The density and Fermi velocity given here for 16 crystals that contain copper come from r2SCAN calculations in the unnamed plane-wave code.

```
crystal             density (g/cm³)  mean Fermi velocity (×10⁵ m/s)
TlCuO2 (R-3m)                   8.2                           1.889
FeCu3 (Cu3Au type)              8.6                           2.172
VCu (CsCl type)                 7.5                           2.179
Ti2CoCu (P4/mmm)                6.7                           2.617
Hf2AlCu (Heusler)              10.5                           3.089
Cu2Rh (Immm)                   10.3                           3.186
LaInCu2 (Heusler)               7.9                           5.865
NiCu2Ag (F-43m)                 9.6                           6.178
CuTe (zinc blende)              6.4                           6.324
AlCu2W (P4/mmm)                10.7                           7.355
AlCu2Pt (I-4m2)                11.2                           8.319
AlCu (P4/nmm)                   5.7                           9.336
CuAgSn (R3m)                    8.8                           9.785
CuSn2 (CdI2 type)               7.6                          11.463
InCu2Au (P4/mmm)               11.9                          12.048
InCu2Ag (F-43m)                 9.4                          13.376
```

The Fermi velocity and the density show no clear relation in this table. The density ranges from 5.7 g/cm³ for AlCu to 11.9 g/cm³ for InCu2Au.